Calculated band gap and lattice parameter a of crystals of space group P-4m2 that contain tellurium

For 8 crystals of space group P-4m2 that contain tellurium we calculated the band gap and lattice parameter a with PBEsol, using SIESTA. The results are collected in the table below. Band gaps calculated with PBEsol are usually smaller than measured ones.

| crystal | band gap (eV) | a (Å) |
|---|---|---|
| Zn4TeSeS2 | 1.06 | 4.0064 |
| AgInTe2 | 0.00 | 4.5535 |
| Hg2TeSe | 0.00 | 4.5208 |
| Hg4TeSeS2 | 0.00 | 4.3476 |
| Al3CuAs2Te2 | 0.84 | 4.1403 |
| Cd4TeSeS2 | 0.50 | 4.3035 |
| Sc3AgAs2Te2 | 0.47 | 4.8746 |
| In3AgAs2Te2 | 0.00 | 4.4215 |

Broadly speaking, the lattice parameter a and the band gap move in opposite directions: where the former is larger, the latter is usually smaller. The comparison of Sc3AgAs2Te2 with Hg4TeSeS2 runs counter to this trend. Although Sc3AgAs2Te2 has the larger lattice parameter a of the two (4.8746 Å against 4.3476 Å), its band gap is larger (0.47 eV against 0.00 eV).